# Band gap and mean nearest-neighbour distance across single layers that contain oxygen

Logged here are 6 single layers that contain oxygen with their band gap and mean nearest-neighbour distance, computed at the PBEsol level using VASP 6.6.1.

| crystal | band gap (eV) | mean nearest-neighbour distance (Å) |
|---|---|---|
| MgGeSn4O6 | 2.4 | 2.0781 |
| MgGe5O6 | 2.1 | 2.0121 |
| Al2GaIn3O6 | 0.9 | 1.9575 |
| Mg2FeO6 | 0.0 | 1.8747 |
| CrCoO4 | 0.0 | 1.8699 |
| CuMoTeO6 | 0.0 | 1.8566 |

For mean nearest-neighbour distance, the extremes are MgGeSn4O6 at 2.0781 Å and CuMoTeO6 at 1.8566 Å, the former being the largest and the latter the smallest in the set. Band gap and mean nearest-neighbour distance broadly go together here: a larger band gap usually comes with a larger mean nearest-neighbour distance.